Calculated with PBEsol in GPAW: mean nearest-neighbour distance, band gap and formation energy of 11 crystals that contain zinc. The mean atomic mass is not a calculated result. It follows from the formula.

```
crystal        structure  mean atomic mass (u)  mean nearest-neighbour distance (Å)  band gap (eV)  formation energy (eV/atom)
Ca3ZnO4            Pm-3m                    31                                 2.33           1.14                       −2.54
Mg2ZnCdSe4            Cm                    68                                 2.51           1.38                       −0.91
Zn5PbSe6            P3m1                    84                                 2.48           0.49                       −0.57
Zn6Te3Se2S          P3m1                    80                                 2.46           0.44                       −0.52
Zn3Hg3Se2S4         P3m1                    90                                 2.42           0.26                       −0.45
ZnHg3Se2S2            Pm                   111                                 2.47           0.00                       −0.34
ZrZn2        cubic Laves                    74                                 2.72           0.00                       −0.32
LiZn            P4_2/mmc                    36                                 2.64           0.00                       −0.15
ZnNiCu2           P4/mmm                    63                                 2.51           0.00                       −0.14
LiZn              P4/mmm                    36                                 2.64           0.00                       −0.11
MnZnTe2           P4/mmm                    94                                 2.81           0.00                       −0.05
```

Sorting by formation energy brings out a trend. A higher formation energy generally means a larger mean nearest-neighbour distance. Against the trend, Zn3Hg3Se2S4 has a higher formation energy than Mg2ZnCdSe4, −0.45 eV/atom against −0.91 eV/atom, and a mean nearest-neighbour distance that is smaller, 2.42 Å against 2.51 Å.

Likewise, ZnNiCu2 does not follow the rule when set against ZrZn2. Its formation energy is higher (−0.14 eV/atom against −0.32 eV/atom), but its mean nearest-neighbour distance is smaller (2.51 Å against 2.72 Å). MnZnTe2 has the largest mean nearest-neighbour distance in the table, 2.81 Å. Ca3ZnO4 has the smallest, 2.33 Å.

Band gaps from PBEsol are usually smaller than measured ones.